# Crystals that contain oxygen: minimum direct gap and mean nearest-neighbour distance

The minimum direct gap and mean nearest-neighbour distance of 12 crystals that contain oxygen were calculated with PBE+D3, using SIESTA, and are collected in the table. Unlike the other columns, the mean atomic mass comes directly from the formula.

<table>
<tr><th>crystal</th><th>structure</th><th>minimum direct gap (eV)</th><th>mean nearest-neighbour distance (Å)</th><th>mean atomic mass (u)</th></tr>
<tr><td>GaCuO2</td><td>P6_3/mmc</td><td>1.5</td><td>1.905</td><td>41.32</td></tr>
<tr><td>Bi2SO2</td><td>R-3m</td><td>1.6</td><td>2.467</td><td>96.40</td></tr>
<tr><td>LuInO3</td><td>P6_3/mmc</td><td>1.8</td><td>2.162</td><td>67.56</td></tr>
<tr><td>MgZnO2</td><td>Pm</td><td>1.9</td><td>1.987</td><td>30.42</td></tr>
<tr><td>Mg2SnO4</td><td>Imma</td><td>2.3</td><td>2.049</td><td>33.05</td></tr>
<tr><td>SiGeO4</td><td>Cmmm</td><td>2.3</td><td>1.826</td><td>27.45</td></tr>
<tr><td>LuInO3</td><td>Pnma</td><td>2.4</td><td>2.164</td><td>67.56</td></tr>
<tr><td>AlCuO2</td><td>P6_3/mmc</td><td>2.6</td><td>1.888</td><td>30.63</td></tr>
<tr><td>SrSnO3</td><td>R-3</td><td>2.9</td><td>2.179</td><td>50.87</td></tr>
<tr><td>LaAlO3</td><td>cubic perovskite</td><td>3.6</td><td>2.056</td><td>42.78</td></tr>
<tr><td>Si2GeO6</td><td>C222</td><td>4.4</td><td>1.648</td><td>24.98</td></tr>
<tr><td>RbClO3</td><td>R3m</td><td>4.7</td><td>1.838</td><td>33.78</td></tr>
</table>

Where the mean nearest-neighbour distance is larger, the mean atomic mass is mostly higher too. MgZnO2 and RbClO3 go against this: MgZnO2 has the larger mean nearest-neighbour distance (1.987 Å against 1.838 Å), yet its mean atomic mass is lower (30.42 u against 33.78 u). The extremes of mean nearest-neighbour distance are Bi2SO2 with 2.467 Å and Si2GeO6 with 1.648 Å.